# Crystals that contain aluminium: formation energy, elastic constant C44, elastic constant C13 and transverse speed of sound

Listed are 9 crystals that contain aluminium and their formation energy, elastic constant C44, elastic constant C13 and transverse speed of sound. The calculations used PBEsol and were carried out in the unnamed code.

```
crystal,structure,formation energy (eV/atom),C44 (GPa),C13 (GPa),transverse speed of sound (km/s)
Al4GaSb5,R3m,-0.12,26.1,28,2.56
AlGaAu2O4,R-3m,-1.57,31.7,112,2.57
Zr3AlIn2,P4/mmm,-0.42,88.0,81,2.76
NbAlNiRu,P4mm,-0.41,89.9,188,2.79
Hf2Al3Ir,R-3m,-0.70,106.0,101,3.06
AlIn5N6,P31m,-0.23,55.1,92,3.08
AlWN2,P3m1,-0.70,70.7,160,3.38
Ti2TaAl5,P4/mmm,-0.36,101.1,71,3.90
Al2CoRu,P4/mmm,-0.62,134.8,144,4.03
```

Al2CoRu has the highest transverse speed of sound in the table, 4.03 km/s. The lowest transverse speed of sound belongs to Al4GaSb5, at 2.56 km/s. The transverse speed of sound mostly follows the elastic constant C44. A higher elastic constant C44 usually comes with a higher transverse speed of sound. Zr3AlIn2 and AlIn5N6 go against this. Although Zr3AlIn2 has the higher elastic constant C44 of the two (88.0 GPa and 55.1 GPa), its transverse speed of sound of 2.76 km/s is lower than the 3.08 km/s of AlIn5N6.